For 8 crystals of space group P-6m2 that contain lead, the formation energy, density and lattice parameter a given here were obtained from calculations with AM05, performed in VASP 6.6.1.

| crystal | formation energy (eV/atom) | density (g/cm³) | a (Å) |
|---|---|---|---|
| CaPbP | −0.32 | 5.87 | 4.7547 |
| Pt4GePb | −0.04 | 17.84 | 4.5011 |
| Cd3Pb3B2C2 | 1.19 | 8.77 | 3.9164 |
| BaPbP | −0.51 | 6.61 | 4.8811 |
| LaPbP | −0.53 | 7.98 | 4.7608 |
| SrPbP | −0.42 | 6.31 | 4.8195 |
| Ge2Pb | 0.25 | 6.75 | 4.3099 |
| CaLiPb | −0.45 | 5.51 | 4.9559 |

The table shows a tendency for the lattice parameter a to decrease as the formation energy increases, such that crystals with a higher formation energy mostly have a smaller lattice parameter a. A counterexample is provided by CaLiPb and LaPbP. With a formation energy of −0.45 eV/atom, CaLiPb exceeds the −0.53 eV/atom of LaPbP in this respect, yet its lattice parameter a is larger: 4.9559 Å, as opposed to 4.7608 Å for LaPbP.

Taken as a group, the 4 crystals that contain phosphorus reach a mean lattice parameter a of 4.8040 Å. The mean for the rest of the table is 4.4208 Å. Descending one group of the periodic table in a single element gives the series CaPbP 4.7547 Å, SrPbP 4.8195 Å, BaPbP 4.8811 Å, along which the lattice parameter a increases throughout.